The table below gives the band gap, ionisation energy and electron affinity of 13 films with (11-20) faces, calculated with PBEsol+D3 in SIESTA. The crystal structures had been relaxed beforehand with PBE.

| crystal | crystal structure | film | band gap (eV) | ionisation energy (eV) | electron affinity (eV) |
|---|---|---|---|---|---|
| MgZn4SeS4(11-20) | R3m | 5.9 Å | 2.91 | 6.0 | 3.132 |
| MgZn3Se2S2(11-20) | P3m1 | 10.0 Å | 2.38 | 5.8 | 3.441 |
| MgCd2SeS2(11-20) | P3m1 | 8.4 Å | 2.08 | 6.1 | 3.967 |
| AlGa2AsP2(11-20) | P3m1 | 4.0 Å | 1.93 | 5.6 | 3.636 |
| MgZnO2(11-20) | R3m | 8.2 Å | 1.91 | 5.5 | 3.561 |
| AlGaO3(11-20) | R3c | 4.9 Å | 1.88 | 6.8 | 4.926 |
| MgCd4Se5(11-20) | R3m | 8.7 Å | 1.66 | 5.8 | 4.160 |
| Cd3Hg2SeS4(11-20) | R3m | 6.4 Å | 1.51 | 5.6 | 4.081 |
| Zn2CdO3(11-20) | P3m1 | 10.1 Å | 0.85 | 5.7 | 4.856 |
| AlIn2P3(11-20) | P3m1 | 6.2 Å | 0.70 | 5.4 | 4.679 |
| InAlN2(11-20) | P3m1 | 5.0 Å | 0.68 | 5.1 | 4.378 |
| InN(11-20) | wurtzite | 9.0 Å | 0.44 | 5.3 | 4.892 |
| InCuO2(11-20) | P6_3/mmc | 5.0 Å | 0.26 | 4.7 | 4.398 |

At 4.926 eV, the electron affinity of AlGaO3(11-20) is the largest in the table. That of MgZn4SeS4(11-20), at 3.132 eV, is the smallest. There is a general tendency for the electron affinity to be smaller where the band gap is larger. An exception can be seen in AlGaO3(11-20), whose band gap (1.88 eV) is larger than that of InAlN2(11-20) (0.68 eV), while its electron affinity (4.926 eV) is larger than that of InAlN2(11-20) (4.378 eV). The band gap is 1.91 eV for MgZnO2(11-20) and 1.88 eV for AlGaO3(11-20), practically the same. The electron affinity, by contrast, is 3.561 eV and 4.926 eV respectively. The mean electron affinity is 3.652 eV for the 5 crystals that contain magnesium, against 4.481 eV for the rest.